## Minimum direct gaps for a set of crystals that contain nitrogen

Calculations with r2SCAN, carried out in GPAW 26.7.0, give the minimum direct gaps of the 8 crystals that contain nitrogen listed below. The crystal structures had been relaxed beforehand with r2SCAN+D3(BJ). Derived from the formula alone, the mean atomic mass is not a calculated result.

```json
[
  {"crystal": "InBN2", "structure": "Pmm2", "minimum direct gap (eV)": 0.2, "mean atomic mass (u)": 38.4},
  {"crystal": "AlGa3B2N6", "structure": "Cm", "minimum direct gap (eV)": 2.0, "mean atomic mass (u)": 28.5},
  {"crystal": "GaN5O14", "structure": "I-4", "minimum direct gap (eV)": 2.1, "mean atomic mass (u)": 18.2},
  {"crystal": "GaBN2", "structure": "Pmm2", "minimum direct gap (eV)": 2.5, "mean atomic mass (u)": 27.1},
  {"crystal": "AlGaBN3", "structure": "Cm", "minimum direct gap (eV)": 2.9, "mean atomic mass (u)": 24.9},
  {"crystal": "AlBN2", "structure": "Pmm2", "minimum direct gap (eV)": 3.0, "mean atomic mass (u)": 16.5},
  {"crystal": "AlB3N4", "structure": "Imm2", "minimum direct gap (eV)": 3.5, "mean atomic mass (u)": 14.4},
  {"crystal": "AlB6N7", "structure": "Fmm2", "minimum direct gap (eV)": 4.2, "mean atomic mass (u)": 13.6}
]
```

Of all the entries, AlB6N7 reaches the largest minimum direct gap and InBN2 the smallest minimum direct gap, at 4.2 eV and 0.2 eV respectively. Where the minimum direct gap is larger, the mean atomic mass is mostly lower. GaBN2 and GaN5O14 run against this tendency: the minimum direct gap of GaBN2 is larger (2.5 eV against 2.1 eV), yet its mean atomic mass is higher (27.1 u against 18.2 u). The minimum direct gap decreases steadily through AlBN2 3.0 eV, GaBN2 2.5 eV, InBN2 0.2 eV, where a single element descends its group. A mean minimum direct gap of 3.1 eV is found for the 5 crystals that contain aluminium, compared with 1.6 eV for the others.